# Films with (010) faces: mean nearest-neighbour distance, surface energy and work function

For each of 11 films with (010) faces, the file records the mean nearest-neighbour distance, surface energy and work function as calculated with PBEsol using SIESTA.

| crystal | crystal structure | film | mean nearest-neighbour distance (Å) | surface energy (J/m²) | work function (eV) |
|---|---|---|---|---|---|
| MgCu2O3(010) | Pmmn | 18.7 Å | 1.96 | 1.644 | 5.53 |
| Ca2Cu(010) | Pnma | 4.1 Å | 2.68 | 0.867 | 1.95 |
| ZrHfO4(010) | Cmmm | 3.5 Å | 2.05 | 2.084 | 5.44 |
| NiPtGe2(010) | P2_1/m | 3.6 Å | 2.43 | 1.368 | 4.88 |
| InCd3(010) | Immm | 5.5 Å | 2.95 | 0.514 | 3.94 |
| Cu2AuSn(010) | Cmcm | 9.6 Å | 2.64 | 1.131 | 4.48 |
| Al2CuAg2(010) | Immm | 5.9 Å | 2.64 | 1.462 | 4.17 |
| InS(010) | Pnnm | 16.0 Å | 2.59 | 0.712 | 4.25 |
| TiSi(010) | Cmmm | 6.2 Å | 2.62 | 1.435 | 3.38 |
| Nb3CN2(010) | Amm2 | 4.6 Å | 2.03 | 3.545 | 3.96 |
| LiBi2(010) | Cmcm | 22.9 Å | 3.17 | 0.581 | 3.79 |

LiBi2(010) has the largest mean nearest-neighbour distance of all entries, at 3.17 Å. At the other end is MgCu2O3(010), with 1.96 Å. In most cases, the entries with a larger mean nearest-neighbour distance are those with a lower surface energy. One counter-example is Al2CuAg2(010), whose mean nearest-neighbour distance of 2.64 Å is larger than the 2.59 Å of InS(010). Even so, its surface energy is higher, at 1.462 J/m² compared with 0.712 J/m². Although their mean nearest-neighbour distance is almost identical, 2.05 Å for ZrHfO4(010) and 2.03 Å for Nb3CN2(010), the two differ markedly in surface energy: 2.084 J/m² against 3.545 J/m².